Comparing band gaps across crystals of space group P6_3mc

We used GPAW with HSE06@PBE to calculate the band gaps of 10 crystals of space group P6_3mc. The table shows what came out. We did not relax the structures in this step. They had already been relaxed with PBE. The mean atomic mass in the table is not a calculated result, since it follows directly from the formula.

<table>
<tr><th>crystal</th><th>band gap (eV)</th><th>mean atomic mass (u)</th></tr>
<tr><td>MgCd2Se3</td><td>1.8</td><td>81.01</td></tr>
<tr><td>MgZn3Te4</td><td>2.1</td><td>91.36</td></tr>
<tr><td>SiGeO4</td><td>5.8</td><td>27.45</td></tr>
<tr><td>K6HgTe4</td><td>2.0</td><td>85.96</td></tr>
<tr><td>MgTe</td><td>3.1</td><td>75.95</td></tr>
<tr><td>MgCd2Te3</td><td>1.7</td><td>105.32</td></tr>
<tr><td>MgS</td><td>4.4</td><td>28.18</td></tr>
<tr><td>MgO</td><td>5.1</td><td>20.15</td></tr>
<tr><td>MgZn2O3</td><td>3.1</td><td>33.84</td></tr>
<tr><td>MgSe</td><td>3.4</td><td>51.64</td></tr>
</table>

Crystals with a larger band gap mostly have a lower mean atomic mass. This does not hold for MgZn3Te4 and MgCd2Se3, though: the band gap of MgZn3Te4 is larger (2.1 eV compared with 1.8 eV), yet its mean atomic mass is higher than that of MgCd2Se3 (91.36 u compared with 81.01 u). Of all the crystals in the table, SiGeO4 has the largest band gap (5.8 eV) and MgCd2Te3 the smallest (1.7 eV). On average, the band gap is 4.7 eV for the 3 crystals that contain oxygen and 2.6 eV for the rest. We can follow a single element down its group in MgO 5.1 eV, MgS 4.4 eV, MgSe 3.4 eV, MgTe 3.1 eV. The band gap decreases at each step.